## Table: band gap and static permittivity of crystals that contain hydrogen

The table below lists the band gap and static permittivity of 6 crystals that contain hydrogen, calculated with PBE in ABINIT. Note the mean atomic mass column: it comes straight from the formula rather than from the calculations.

```
crystal	band gap (eV)	static relative permittivity	mean atomic mass (u)
CaHI (P6_3/mmc)	2.7	13.30	56.00
KH (rock salt)	3.4	8.40	20.05
CaHCl (P6_3/mmc)	3.7	13.59	25.51
KBH4 (F-43m)	6.2	5.40	8.99
NaH (rock salt)	3.7	10.16	12.00
CaHBr (P6_3/mmc)	3.3	13.14	40.33
```

CaHCl has the highest static permittivity in the table, at 13.59, whereas the lowest static permittivity belongs to KBH4, at 5.40. As the static permittivity becomes higher, the mean atomic mass mostly becomes higher too, with some exceptions. Compare CaHCl with CaHI: CaHCl has the higher static permittivity (13.59 against 13.30) but the lower mean atomic mass (25.51 u against 56.00 u).